# Calculated formation energy, Fermi velocity, mean nearest-neighbour distance and density of states near the Fermi level for crystals of two elements

The table lists formation energy, Fermi velocity, mean nearest-neighbour distance and density of states near the Fermi level for 7 crystals of two elements. All values are calculated with revPBE in GPAW.

```json
[
  {"crystal": "YTe", "structure": "zinc blende", "formation energy (eV/atom)": -0.923, "mean Fermi velocity (×10⁵ m/s)": 4.4, "mean nearest-neighbour distance (Å)": 2.9900, "DOS within 0.2 eV of the Fermi level (states/eV per atom)": 0.7},
  {"crystal": "Ti3Sn", "structure": "Cu3Au type", "formation energy (eV/atom)": -0.250, "mean Fermi velocity (×10⁵ m/s)": 1.8, "mean nearest-neighbour distance (Å)": 2.9639, "DOS within 0.2 eV of the Fermi level (states/eV per atom)": 1.4},
  {"crystal": "ZrCu", "structure": "CsCl type", "formation energy (eV/atom)": -0.124, "mean Fermi velocity (×10⁵ m/s)": 3.0, "mean nearest-neighbour distance (Å)": 2.8505, "DOS within 0.2 eV of the Fermi level (states/eV per atom)": 1.2},
  {"crystal": "Al2Mo", "structure": "I4/mmm", "formation energy (eV/atom)": -0.093, "mean Fermi velocity (×10⁵ m/s)": 3.0, "mean nearest-neighbour distance (Å)": 2.7046, "DOS within 0.2 eV of the Fermi level (states/eV per atom)": 1.0},
  {"crystal": "ZrAs", "structure": "zinc blende", "formation energy (eV/atom)": -0.475, "mean Fermi velocity (×10⁵ m/s)": 4.2, "mean nearest-neighbour distance (Å)": 2.6342, "DOS within 0.2 eV of the Fermi level (states/eV per atom)": 0.7},
  {"crystal": "AlRu", "structure": "CsCl type", "formation energy (eV/atom)": -0.620, "mean Fermi velocity (×10⁵ m/s)": 5.3, "mean nearest-neighbour distance (Å)": 2.6155, "DOS within 0.2 eV of the Fermi level (states/eV per atom)": 0.8},
  {"crystal": "TaC", "structure": "rock salt", "formation energy (eV/atom)": -0.652, "mean Fermi velocity (×10⁵ m/s)": 9.4, "mean nearest-neighbour distance (Å)": 2.2466, "DOS within 0.2 eV of the Fermi level (states/eV per atom)": 0.3}
]
```

Crystals with a higher Fermi velocity mostly have a lower formation energy. An exception is Al2Mo: its Fermi velocity is higher than that of Ti3Sn (3.0 ×10⁵ m/s against 1.8 ×10⁵ m/s), yet its formation energy is higher (−0.093 eV/atom against −0.250 eV/atom). Of all entries, Al2Mo has the highest formation energy and YTe the lowest formation energy, with −0.093 eV/atom and −0.923 eV/atom.